# Maximum gap near the Fermi level and maximum atomic spin moment in a set of point defects in crystals that contain silicon

For 6 point defects in crystals that contain silicon, the maximum gap near the Fermi level and maximum atomic spin moment were calculated with PBE+D3 using VASP, and the results are given below. Before these calculations, the structures were relaxed with a different method, PBE.

```
crystal	crystal structure	defect	max. gap near the Fermi level (eV)	max. spin moment of an atom (μB)
Si3Ge3N8	Pm	Ge vacancy (site 2 of 3), cell of 41 atoms	2.4	0.7
SiO2	I-42d	middle pair of N dopants, cell of 24 atoms	3.9	0.6
Si5GeN8	I-4	Si vacancy (site 2 of 2), cell of 27 atoms	2.4	0.4
Si3N4	I-43d	6.25% C	2.4	0.3
SiC	P6_3mc	C interstitial, cell of 73 atoms	0.9	0.3
Si2GeO6	C2	Ag-doped, cell of 36 atoms	3.1	0.2
```

For these crystals, knowing the maximum gap near the Fermi level says little about the maximum atomic spin moment. The maximum atomic spin moment ranges from 0.2 μB for Ag-doped Si2GeO6 to 0.7 μB for the Ge vacancy in Si3Ge3N8.